**Formation energy and lattice parameter a of crystals of space group P-62m that contain palladium**

For 12 crystals of space group P-62m that contain palladium, the formation energy and lattice parameter a were calculated with PBE in VASP 6.6.1 and collected in the table below. Mean atomic masses were taken from the composition given by each formula and were not part of the calculated results.

```
crystal     formation energy (eV/atom)  a (Å)  mean atomic mass (u)
YAlPd                           −0.875  7.164                    74
PdPtSi                          −0.712  6.461                   110
Pd6Si2Ge                        −0.610  6.612                    85
NiPdGe                          −0.419  6.336                    79
PdRuSi                          −0.397  6.293                    79
MnGaPd                          −0.300  7.317                    77
HoVPd                           −0.252  6.610                   107
MnPdAs                          −0.245  6.662                    79
Mn3Pd9B5                        −0.122  9.024                    69
PdMoGe                          −0.103  6.389                    92
Co2NiPdAs2                      −0.102  6.487                    72
PdReAs                           0.345  7.417                   123
```

Between the formation energy and the lattice parameter a, the table revealed no consistent tendency. No crystal in the table exceeded Mn3Pd9B5 in lattice parameter a, which came to 9.024 Å, and none fell below PdRuSi, at 6.293 Å. Taken separately, the 3 crystals that contain manganese averaged 7.668 Å in lattice parameter a, while the others averaged 6.641 Å.